**Lattice parameter a and lattice parameter b across crystals of space group Pm that contain tin**

For 9 crystals of space group Pm that contain tin, lattice parameter a and lattice parameter b were calculated with GFN1-xTB using tblite. The results are tabulated below. Mean atomic masses are taken from the formulas, not from the calculations.

| crystal | a (Å) | b (Å) | mean atomic mass (u) |
|---|---|---|---|
| GeSn | 7.44 | 4.339 | 95.67 |
| Si3GeSn4 | 7.41 | 4.220 | 78.97 |
| SiSn | 7.26 | 4.196 | 73.40 |
| Si5Ge5Sn2 | 7.12 | 4.123 | 61.75 |
| Si3Ge12Sn | 7.09 | 4.100 | 67.16 |
| Si3Sn | 7.07 | 4.082 | 50.74 |
| Si6SnC | 6.30 | 3.844 | 37.40 |
| SiGe3Sn4 | 6.06 | 4.329 | 90.10 |
| TiSi8SnC10 | 5.50 | 3.167 | 25.57 |

Of the crystals listed, GeSn has the largest lattice parameter a (7.44 Å) and TiSi8SnC10 the smallest lattice parameter a (5.50 Å). Where the lattice parameter a is larger, the lattice parameter b is mostly larger as well. One exception is Si5Ge5Sn2 compared with SiGe3Sn4: its lattice parameter a is larger (7.12 Å against 6.06 Å), but its lattice parameter b is smaller (4.123 Å against 4.329 Å).